**Table of substitution energy and distance to the site's neighbours for point defects in crystals that contain iodine**

This table gives calculated values of the substitution energy and distance to the site's neighbours for 9 point defects in crystals that contain iodine, obtained with PBEsol in VASP.

| crystal | crystal structure | defect | substitution energy (eV) | mean distance to neighbours (Å) |
|---|---|---|---|---|
| Y3Si2I | P-3m1 | P-doped, cell of 24 atoms | −2.231 | 2.82 |
| AgAsPI | Pmm2 | S-doped, cell of 32 atoms | −0.850 | 1.98 |
| CuI | zinc blende | Br-doped, cell of 32 atoms | −0.049 | 2.47 |
| SrZrPI | R3m | Ca-doped, cell of 28 atoms | −0.041 | 2.75 |
| NaI | rock salt | Li-doped, cell of 32 atoms | 0.173 | 3.08 |
| Cs2SnI6 | Fm-3m | In-doped, cell of 36 atoms | 0.289 | 2.91 |
| Ca3PI3 | I4_132 | Se-doped, cell of 28 atoms | 1.620 | 2.87 |
| NaAlI4 | Pnma | Mg-doped, cell of 24 atoms | 2.162 | 3.27 |
| Cs2Mg2I3Br3 | P-6m2 | Ag-doped, cell of 30 atoms | 3.623 | 2.84 |

Sorted by substitution energy, the crystals fall roughly into the same order by distance to the site's neighbours. A higher substitution energy usually comes with a larger distance to the site's neighbours. Ag-doped Cs2Mg2I3Br3 and Li-doped NaI run against this tendency. Although the substitution energy of Ag-doped Cs2Mg2I3Br3 is higher, 3.623 eV as against 0.173 eV, its distance to the site's neighbours (2.84 Å) is smaller than that of Li-doped NaI (3.08 Å). A further case is given by Br-doped CuI, whose substitution energy is −0.049 eV and thus higher than that of P-doped Y3Si2I (−2.231 eV). Its distance to the site's neighbours, however, is smaller: 2.47 Å for Br-doped CuI against 2.82 Å for P-doped Y3Si2I. The substitution energy is highest for Ag-doped Cs2Mg2I3Br3 (3.623 eV) and lowest for P-doped Y3Si2I (−2.231 eV). Defect energies are for neutral defects, with atoms exchanged with the pure elements.